Using SIESTA with PW91, the volume per atom and band gap were calculated for 12 crystals of space group C2, and the table below presents them side by side. The mean atomic mass requires no calculation of the crystal at all, since it follows from the formula.

| crystal | volume per atom (Å³) | mean atomic mass (u) | band gap (eV) |
|---|---|---|---|
| Ge3SnO8 | 15.09 | 38.7 | 2.36 |
| ZnIn4CdSe8 | 28.87 | 90.6 | 0.80 |
| Si2GeO6 | 12.94 | 25.0 | 4.30 |
| Y2TaNbO8 | 12.54 | 48.3 | 3.52 |
| ZrSi2GeO8 | 15.99 | 29.0 | 4.22 |
| ScInSi2O7 | 12.11 | 29.8 | 3.37 |
| Si2GeSnO8 | 14.87 | 31.3 | 2.97 |
| CO2 | 9.35 | 14.7 | 7.23 |
| ZnCu2SnSe2S2 | 22.26 | 66.7 | 0.00 |
| Si3SnO8 | 14.69 | 27.6 | 3.09 |
| Si2GeCO8 | 11.76 | 22.4 | 4.14 |
| MgZnO2 | 12.33 | 30.4 | 1.94 |

A general trend links the two properties, in that a higher mean atomic mass usually comes with a smaller band gap. Y2TaNbO8 and MgZnO2 run against this tendency. Y2TaNbO8 has the higher mean atomic mass (48.3 u against 30.4 u), while its band gap of 3.52 eV is larger than the 1.94 eV of MgZnO2. CO2 stands out with a band gap of 7.23 eV, the largest in the table, while the band gap of ZnCu2SnSe2S2, at 0.00 eV, is the smallest. Grouping the table in two, the 3 crystals that contain zinc reach a mean band gap of 0.91 eV, and the other crystals one of 3.91 eV.